VASP 6.6.1 calculations with mBJ gave the band gap and effective electron mass of the 9 crystals of space group P1 set out in the table. The crystal structures had been relaxed beforehand with r2SCAN.

| crystal | band gap (eV) | electron mass (mₑ) |
|---|---|---|
| AlGa10InSb8As4 | 0.7 | 0.06 |
| Si22SnC | 1.0 | 0.31 |
| YAlIn2N4 | 2.0 | 0.25 |
| SiGeSe2S2 | 2.6 | 0.95 |
| Mg4Ga2Ag2Se3S5 | 3.0 | 0.29 |
| ScAlGa2In4O12 | 3.5 | 0.36 |
| ZnCd3Si2Ge2O12 | 3.8 | 0.34 |
| Na4MgZnSi2O8 | 6.4 | 0.56 |
| LuYSiGeO7 | 6.7 | 0.58 |

Effective electron mass runs from 0.06 mₑ for AlGa10InSb8As4 up to 0.95 mₑ for SiGeSe2S2. On the whole, crystals with a larger effective electron mass also have a larger band gap. The tendency is not without exceptions. It does not hold for SiGeSe2S2 against ZnCd3Si2Ge2O12: effective electron mass 0.95 mₑ against 0.34 mₑ, but band gap 2.6 eV against 3.8 eV, so the band gap of SiGeSe2S2 is smaller.